Here we list lattice parameter a and density for 8 crystals of space group R3m that contain arsenic. The calculations used PW91 and were run in SIESTA. The mean atomic mass is given by the formula of each crystal. It is not a result of the calculations.

| crystal | a (Å) | mean atomic mass (u) | density (g/cm³) |
|---|---|---|---|
| Hg2AsCl | 4.476 | 127.9 | 7.25 |
| GaIn3As3P | 4.277 | 83.7 | 5.01 |
| Al4Ga3Sb5As2 | 4.330 | 76.8 | 4.45 |
| AlInAs2 | 4.230 | 72.9 | 4.52 |
| InBAs2 | 3.899 | 68.9 | 5.25 |
| GaInAsN | 3.758 | 68.4 | 5.61 |
| Ga8SbAs2P5 | 4.021 | 61.5 | 4.43 |
| TiCrAsC | 3.103 | 46.7 | 6.14 |

The highest density belongs to Hg2AsCl (7.25 g/cm³). The lowest density belongs to Ga8SbAs2P5 (4.43 g/cm³). In this table, the density says little about the lattice parameter a. Of the crystals listed, 4 contain gallium. On average their density is 4.88 g/cm³. The other crystals average 5.79 g/cm³.